Calculated Young's modulus and minimum direct gap of crystals of space group C2/m

Below are 6 crystals of space group C2/m. Their Young's modulus and minimum direct gap come from calculations with r2SCAN+rVV10 in the unnamed plane-wave code.

| crystal | Young's modulus (GPa) | minimum direct gap (eV) |
|---|---|---|
| Sr2SiN2Cl2 | 45.1 | 3.59 |
| HfPt3Se8 | 49.4 | 0.97 |
| PbSbS2Br | 33.4 | 1.63 |
| Ba2LaNbO6 | 115.7 | 3.72 |
| Ba2SiN2Cl2 | 34.0 | 3.43 |
| Y2Si2O7 | 162.1 | 5.37 |

There is a trend in the table. Crystals with a larger minimum direct gap tend to have a higher Young's modulus. Ba2SiN2Cl2 and HfPt3Se8 go against this trend. The minimum direct gap of Ba2SiN2Cl2 is larger (3.43 eV against 0.97 eV). But its Young's modulus is lower (34.0 GPa against 49.4 GPa). The minimum direct gap is largest for Y2Si2O7, at 5.37 eV. It is smallest for HfPt3Se8, at 0.97 eV.

Some of these crystals exist only on paper. The calculations do not show whether all of them can be made.